Volume per atom and transverse speed of sound in crystals of the Cu3Au type that contain iridium

We calculated the volume per atom and transverse speed of sound of 6 crystals of the Cu3Au type that contain iridium. The method was PET-MAD-S 1.6. The program was UPET. The results are collected in the table below.

\begin{tabular}{lrr}
\hline
crystal & volume per atom (Å³) & transverse speed of sound (km/s) \\
\hline
NbIr3 & 14.84 & 3.3 \\
TaIr3 & 14.87 & 3.1 \\
HfIr3 & 15.35 & 3.0 \\
Al3Ir & 14.21 & 2.8 \\
Cu3Ir & 12.21 & 2.4 \\
CuIr3 & 13.80 & 2.4 \\
\hline
\end{tabular}

A pattern appears when we sort by volume per atom. As the volume per atom becomes larger, the transverse speed of sound mostly becomes higher. Some crystals may break the pattern. Here is one exception. The volume per atom of HfIr3 is 15.35 Å³, and that of NbIr3 is 14.84 Å³. So HfIr3 has the larger volume per atom. But the transverse speed of sound of HfIr3 is lower: 3.0 km/s, compared with 3.3 km/s for NbIr3.